**Computed mean nearest-neighbour distance and surface energy, films that contain arsenic**

Given: the mean nearest-neighbour distance and surface energy of 12 films that contain arsenic, as calculated with PET-MAD-S 1.6 in UPET.

```
crystal,crystal structure,film,mean nearest-neighbour distance (Å),surface energy (J/m²)
Ga6Sb3AsP2(10-10),P31m,6.2 Å,2.42,0.539
Al2GaAs2P(11-20),P3m1,7.9 Å,2.38,0.837
Ga3SbAs2(100),I-4m2,4.1 Å,2.44,0.517
AlInAs2(11-20),P3m1,8.3 Å,2.48,0.580
Al3As2P(010),Cc,17.9 Å,2.39,0.913
AlAs(11-20),wurtzite,6.1 Å,2.42,0.800
GaNiPdAs(010),Pmn2_1,16.9 Å,2.40,1.296
Ga5Sb2As3(010),Cm,4.2 Å,2.45,0.499
BAs(110),zinc blende,15.2 Å,2.05,1.599
Al2InAsP2(11-20),P3m1,8.0 Å,2.39,0.810
GaIn2Sb2As(11-20),P3m1,4.5 Å,2.61,0.428
AlIn3As4(010),Cm,4.2 Å,2.50,0.522
```

Of these, BAs(110) has the highest surface energy (1.599 J/m²) and GaIn2Sb2As(11-20) the lowest surface energy (0.428 J/m²). Crystals with a higher surface energy mostly have a smaller mean nearest-neighbour distance. The tendency does not hold for AlInAs2(11-20) against Ga3SbAs2(100). With a surface energy of 0.580 J/m² against 0.517 J/m², AlInAs2(11-20) still has a mean nearest-neighbour distance of 2.48 Å, which is larger than the 2.44 Å of Ga3SbAs2(100). Split the table: 4 crystals contain antimony, with a mean surface energy of 0.496 J/m². The others average 0.920 J/m².